## Calculated effective electron mass and maximum atomic spin moment of crystals of space group R3 that contain oxygen

The calculations used PBEsol in VASP and cover 6 crystals of space group R3 that contain oxygen. For each, the table gives the effective electron mass and maximum atomic spin moment.

| crystal | electron mass (mₑ) | max. spin moment of an atom (μB) |
|---|---|---|
| HfTiMn2O6 | 2.1 | 4.34 |
| ZrMn2SnO6 | 0.4 | 4.32 |
| TiMnCr2O6 | 1.7 | 4.18 |
| GaFeAs2O6 | 2.2 | 3.96 |
| NiSiBi2O6 | 1.5 | 1.56 |
| InFeBi2O6 | 2.1 | 3.92 |

The effective electron mass is largest for GaFeAs2O6 and smallest for ZrMn2SnO6. The data give no clear sign that the maximum atomic spin moment depends on the effective electron mass.